## Table of density of states near the Fermi level and maximum atomic spin moment for crystals that contain osmium

This table holds density of states near the Fermi level and maximum atomic spin moment for 12 crystals that contain osmium. The values come from PBEsol calculations in the unnamed code. Unlike the other columns, the mean atomic mass follows directly from the formula.

```
crystal,structure,mean atomic mass (u),DOS within 0.2 eV of the Fermi level (states/eV per atom),max. spin moment of an atom (μB)
HoOs2Pb2,I4/mmm,192,1.970,3.51
HoOs2Sn2,I4/mmm,157,1.481,3.55
HoOs2Ge2,I4/mmm,138,1.338,3.62
MnCoOsSi,F-43m,83,0.584,2.75
Rb2OsBr6,Fm-3m,93,0.551,1.16
K2OsBr6,Fm-3m,83,0.520,1.15
Tl2OsBr6,Fm-3m,120,0.495,1.11
Na2OsBr6,Fm-3m,80,0.485,1.14
Ba2NaOsO6,Fm-3m,58,0.479,0.00
SrMnOsO4,I4mm,57,0.391,3.78
Ca2GaOsO6,Fm-3m,44,0.326,1.07
Ba2AlOsO6,Fm-3m,59,0.294,1.10
```

The density of states near the Fermi level ranges from 0.294 states/eV per atom for Ba2AlOsO6 to 1.970 states/eV per atom for HoOs2Pb2. Crystals with a higher density of states near the Fermi level mostly have a higher mean atomic mass. MnCoOsSi runs against this: its density of states near the Fermi level is higher than that of Tl2OsBr6 (0.584 states/eV per atom against 0.495 states/eV per atom), but its mean atomic mass is lower (83 u against 120 u).

That a crystal appears here does not mean it can be made. Some exist only on paper, and these calculations do not decide the question.